Calculated longitudinal speed of sound, volume per atom, shear modulus and Debye temperature of crystals that contain arsenic

The following table holds calculated values. It gives the longitudinal speed of sound, volume per atom, shear modulus and Debye temperature for 9 crystals that contain arsenic. The calculations used PET-MAD-S 1.6 in UPET 0.3.1. A calculated result does not prove that a crystal can be made. Some of these crystals exist only on paper.

| crystal | structure | longitudinal speed of sound (km/s) | volume per atom (Å³) | shear modulus (GPa) | elastic Debye temperature (K) |
|---|---|---|---|---|---|
| WSiAs | P4/nmm | 5.187 | 15.3 | 83.17 | 378.6 |
| GaBAsP | Pmm2 | 6.652 | 16.7 | 75.38 | 519.2 |
| CuAsS2 | Pnma | 3.826 | 19.8 | 21.14 | 272.4 |
| Ga5SbAs6 | P31m | 3.744 | 24.7 | 13.31 | 185.7 |
| AlInAs2 | P-4m2 | 4.694 | 25.5 | 31.33 | 289.7 |
| AlGa3Sb2As2 | Pmm2 | 4.534 | 25.8 | 35.06 | 294.2 |
| In5As3P2 | Imm2 | 4.244 | 27.3 | 26.37 | 248.0 |
| In4SbAsP2 | Pmm2 | 4.164 | 28.5 | 25.70 | 241.4 |
| AlGaIn2Sb2As2 | P-4m2 | 4.135 | 28.6 | 27.39 | 248.4 |

The shear modulus ranges from 13.31 GPa for Ga5SbAs6 to 83.17 GPa for WSiAs. As a rule, a higher shear modulus goes with a higher longitudinal speed of sound in this table. WSiAs and GaBAsP go against this tendency. The shear modulus of WSiAs is higher, at 83.17 GPa against 75.38 GPa. Yet its longitudinal speed of sound is lower, at 5.187 km/s against 6.652 km/s. 4 crystals in the table contain antimony. Their mean shear modulus is 25.37 GPa. The mean for the other crystals is 47.48 GPa.